The following table covers 11 crystals of three elements. It shows their calculated densities of states near the Fermi level, obtained with PBE in CP2K 2026.2. The mean atomic mass is not a calculated result. It follows directly from the formula of each crystal.

| crystal | structure | DOS within 0.2 eV of the Fermi level (states/eV per atom) | mean atomic mass (u) |
|---|---|---|---|
| MnMoB8 | P2/m | 0.1 | 23.74 |
| Zn2AlCu3 | P4/mmm | 0.2 | 58.06 |
| Pt3IrSi4 | Pm | 0.2 | 111.22 |
| Hf3Cu4Ge2 | P-62m | 0.3 | 103.88 |
| CoNiGe2 | Pmc2_1 | 0.4 | 65.72 |
| Ni3Sn2Sb2 | C2/m | 0.4 | 93.86 |
| Ta2ZnSn | Pmmm | 0.5 | 136.50 |
| LiOsO3 | R3c | 0.6 | 49.03 |
| Ni3PtGe4 | P4/mmm | 0.6 | 82.71 |
| Ni3Cu2Sn2 | Cm | 0.6 | 77.23 |
| Nb3V3Ru2 | R3m | 0.7 | 79.21 |

Put the density of states near the Fermi level column next to the mean atomic mass column and no pattern appears. In this set there is no clear link between them.